For 8 crystals of space group P4/mmm I computed the Poisson's ratio and minimum optical phonon frequency with PBE in the unnamed code. The table gives the results.

| crystal | Poisson's ratio | min. optical phonon at Γ (cm⁻¹) |
|---|---|---|
| BaAl4Si3 | 0.35 | 63.0 |
| InFe2Co | 0.33 | 82.0 |
| Y2ZnPt | 0.30 | 81.8 |
| In2TeSe | 0.29 | −40.6 |
| Ba2ZrNbO6 | 0.26 | 79.2 |
| Ba2TiRuO6 | 0.25 | −141.7 |
| HfAl2SnO6 | 0.25 | −217.6 |
| BaSc4Si3 | 0.24 | 92.1 |

The highest minimum optical phonon frequency I found is that of BaSc4Si3 (92.1 cm⁻¹). The lowest minimum optical phonon frequency is that of HfAl2SnO6 (−217.6 cm⁻¹). There is no clear pattern connecting the Poisson's ratio with the minimum optical phonon frequency in these data. Averaged over the 3 crystals that contain oxygen, the minimum optical phonon frequency is −93.4 cm⁻¹, against 55.7 cm⁻¹ for the rest. A reminder on reading the table: I write imaginary phonon frequencies with a minus sign, and a structure with any of them is not stable in this form.